The table gives calculated values of the maximum atomic spin moment, mean nearest-neighbour distance and density of states near the Fermi level for 6 films with (001) faces that contain germanium. The calculations were done in GPAW 26.7.0 with PBE.

| crystal | crystal structure | film | max. spin moment of an atom (μB) | mean nearest-neighbour distance (Å) | DOS within 0.2 eV of the Fermi level (states/eV per atom) |
|---|---|---|---|---|---|
| FeGe(001) | P2_13 | 9.3 Å | 2.08 | 2.396 | 0.87 |
| MnGaGe(001) | P4/nmm | 11.7 Å | 2.19 | 2.601 | 0.50 |
| MnNi2Ge2(001) | Cmcm | 14.9 Å | 3.30 | 2.390 | 0.57 |
| CrGeTe2(001) | Pnnm | 6.1 Å | 3.49 | 2.818 | 0.47 |
| MnGe(001) | P2_13 | 9.5 Å | 2.96 | 2.452 | 0.69 |
| Fe2SiGe(001) | P2_1 | 9.2 Å | 2.13 | 2.332 | 0.80 |

In most cases, a crystal with a higher density of states near the Fermi level has a smaller mean nearest-neighbour distance. FeGe(001) departs from this tendency: its density of states near the Fermi level is higher than that of MnNi2Ge2(001) (0.87 states/eV per atom against 0.57 states/eV per atom), yet its mean nearest-neighbour distance is larger (2.396 Å against 2.390 Å). Among these crystals, the mean nearest-neighbour distance is largest for CrGeTe2(001) (2.818 Å) and smallest for Fe2SiGe(001) (2.332 Å).